**Crystals that contain oxygen, calculated density of states near the Fermi level and degree of spin polarisation near the Fermi level**

GPAW 26.7.0 calculations with PW91 provided the density of states near the Fermi level and degree of spin polarisation near the Fermi level of the 9 crystals that contain oxygen in the table. These calculations used structures relaxed in advance with PBE. The mean atomic mass is not a result of the calculations. It follows from the chemical formula.

```
crystal             DOS within 0.2 eV of the Fermi level (states/eV per atom)  mean atomic mass (u)  degree of spin polarisation (%)
LiNiO2 (R-3m)                                                            0.61                 24.41                              100
MnO (rock salt)                                                          0.47                 35.47                               41
AlFeBi2O6 (P4/mmm)                                                       0.32                 59.68                               58
BiFeO3 (R3c)                                                             0.64                 62.56                               58
VWO4 (I-4m2)                                                             0.49                 49.80                               77
Fe2RuBiO6 (R3)                                                           0.54                 51.77                               89
TiVO4 (I-4m2)                                                            0.55                 27.13                               95
TiAl3O6 (R3)                                                             0.45                 22.48                              100
LaTiRuSnO6 (F-43m)                                                       0.35                 50.26                               63
```

The degree of spin polarisation near the Fermi level tends to fall as the mean atomic mass rises across the table. Fe2RuBiO6 and MnO are one exception. Fe2RuBiO6 has the higher mean atomic mass of the two, 51.77 u compared with 35.47 u, while its degree of spin polarisation near the Fermi level, 89 %, is higher than that of MnO, 41 %.